### Distance to the site's neighbours and maximum atomic spin moment of point defects in crystals that contain cobalt

Each row gives one of 17 point defects in crystals that contain cobalt, with the distance to the site's neighbours and maximum atomic spin moment calculated with PBEsol in VASP 6.6.1.

| crystal | crystal structure | defect | mean distance to neighbours (Å) | max. spin moment of an atom (μB) |
|---|---|---|---|---|
| NaCoCl3 | Cmcm | Ca-doped, cell of 30 atoms | 2.859 | 2.388 |
| Al4Co2AgRu | R-3m | Ni-doped, cell of 32 atoms | 2.738 | 0.436 |
| Al3CoNiIr | P4mm | 8.33% Ge | 2.697 | 0.491 |
| Fe5Co2NiPt2 | P4/mmm | 10% Ag | 2.677 | 3.039 |
| FeCo3Pd2 | P3m1 | 25% Cu | 2.619 | 2.835 |
| Co2Pd | Immm | 10% Ni | 2.565 | 1.760 |
| Fe4CoNiPt2 | Amm2 | 25% Ga | 2.564 | 2.485 |
| FeCoNi | I4mm | 20% Zn | 2.510 | 2.453 |
| CoCu | R-3m | 12.5% Al | 2.509 | 1.588 |
| Al4CoPtRu2 | P4/mmm | Fe-doped, cell of 32 atoms | 2.504 | 0.136 |
| Fe2Co3Cu3 | P-4m2 | 16.7% Ni | 2.484 | 2.663 |
| MnCo2Si | Heusler | Ge-doped, cell of 32 atoms | 2.441 | 2.960 |
| Fe3Co | R-3m | 12.5% Ni | 2.440 | 2.416 |
| Fe9Co7 | Pm-3m | Mn-doped, cell of 32 atoms | 2.432 | 2.696 |
| TaCo2 | P6_3/mmc | 12.5% Fe | 2.344 | 1.010 |
| Ti3Co7Mo3 | R3m | 14.3% Fe | 2.342 | 1.120 |
| LiCoO2 | R-3m | Zn-doped, cell of 28 atoms | 2.058 | 0.137 |

Across these crystals, the distance to the site's neighbours gives no clear guide to the maximum atomic spin moment. The largest distance to the site's neighbours is found for Ca-doped NaCoCl3 and the smallest for Zn-doped LiCoO2, with 2.859 Å and 2.058 Å.